### Computed Young's modulus and transverse speed of sound of crystals of space group P6_3mc

Calculations with SevenNet at the SevenNet-0 level supply the Young's modulus and transverse speed of sound of the 11 crystals of space group P6_3mc assembled in the table.

```
crystal  Young's modulus (GPa)  transverse speed of sound (km/s)
ZrSi2C3                 180.83                               4.0
NbSiC2                  180.98                               3.7
CaAlAsO                  76.70                               3.0
MnFe4W                  192.65                               2.6
MnZn4S5                  65.98                               2.5
WSiC2                   150.40                               2.5
CaGaAsO                  64.12                               2.4
CaInAsO                  56.91                               2.2
CaHgSO                   74.04                               2.2
ZrHfMn4                  64.05                               1.5
MgAuSn                   23.11                               1.0
```

At one end of the range of Young's moduli stands MnFe4W with 192.65 GPa, at the other MgAuSn with 23.11 GPa. In most of these crystals a higher transverse speed of sound is matched by a higher Young's modulus, although this holds as a tendency rather than a rule. A counterexample is provided by ZrSi2C3, whose transverse speed of sound is higher than that of MnFe4W (4.0 km/s against 2.6 km/s) while its Young's modulus is lower (180.83 GPa against 192.65 GPa). A mean Young's modulus of 170.74 GPa is found for the 3 crystals that contain silicon, whereas the others reach an average of 77.20 GPa.

These calculations leave open whether each of the crystals can be made, and several of them have so far existed only on paper.